### Crystals that contain chlorine compared by band gap, density and effective electron mass

None of the values in this table are measured. The band gap, density and effective electron mass of these 8 crystals that contain chlorine come from r2SCAN calculations carried out in VASP.

```
crystal,structure,band gap (eV),density (g/cm³),electron mass (mₑ)
CaHClO,P6_3mc,6.101,2.4,0.4
K4ICl3,Pm-3m,5.216,2.3,0.4
Al2Cl3F3,Fmmm,3.143,2.6,0.4
Cs2SnBr2Cl4,I4/mmm,2.528,3.8,0.5
CsInCl2,Cmcm,1.743,3.7,0.8
K2PdCl4,P4/mmm,1.680,2.7,1.1
CsGeBr2Cl,Cm,1.623,3.8,0.2
Au5Cl4F,I4/mmm,1.207,6.9,0.4
```

Here density and band gap tend to go in opposite directions: where the density is higher, the band gap is mostly smaller. Cs2SnBr2Cl4 and K2PdCl4 run against this: Cs2SnBr2Cl4 has the higher density (3.8 g/cm³ against 2.7 g/cm³), yet its band gap is larger (2.528 eV against 1.680 eV). The highest density in the table belongs to Au5Cl4F, at 6.9 g/cm³, and the lowest to K4ICl3, at 2.3 g/cm³.